### Table of maximum atomic spin moments for crystals of space group Imma that contain oxygen

We calculate the maximum atomic spin moments of 9 crystals of space group Imma that contain oxygen. We use r2SCAN and run the calculations in VASP. The table below shows the results. The geometries are those relaxed with PBE+U, not with the method used for the values. We list the mean atomic mass for comparison. It comes from the formula, not from the calculations.

| crystal | mean atomic mass (u) | max. spin moment of an atom (μB) |
|---|---|---|
| NiAgPbO4 | 63 | 1.3 |
| Ga2NiO4 | 37 | 1.7 |
| VTlW2O8 | 63 | 1.8 |
| V2SeO4F2 | 31 | 1.9 |
| Co2SnO4 | 43 | 2.6 |
| Co2TcO4 | 40 | 2.7 |
| MgMnZnO4 | 30 | 2.9 |
| VAlFeO4 | 28 | 3.7 |
| GaFeNiO4 | 35 | 4.0 |

- GaFeNiO4 has the largest maximum atomic spin moment in the table, at 4.0 μB. NiAgPbO4 has the smallest, at 1.3 μB.
- Crystals with a higher mean atomic mass mostly have a smaller maximum atomic spin moment.
- An exception is Co2SnO4 against Ga2NiO4: Co2SnO4 has the higher mean atomic mass of the two (43 u against 37 u), yet its maximum atomic spin moment of 2.6 μB is larger than that of Ga2NiO4 (1.7 μB).
- We see the same break with Co2TcO4 and V2SeO4F2. For Co2TcO4, the mean atomic mass is 40 u and the maximum atomic spin moment is 2.7 μB. For V2SeO4F2, the mean atomic mass is 31 u and the maximum atomic spin moment is 1.9 μB. So Co2TcO4 has the higher mean atomic mass, yet its maximum atomic spin moment is larger.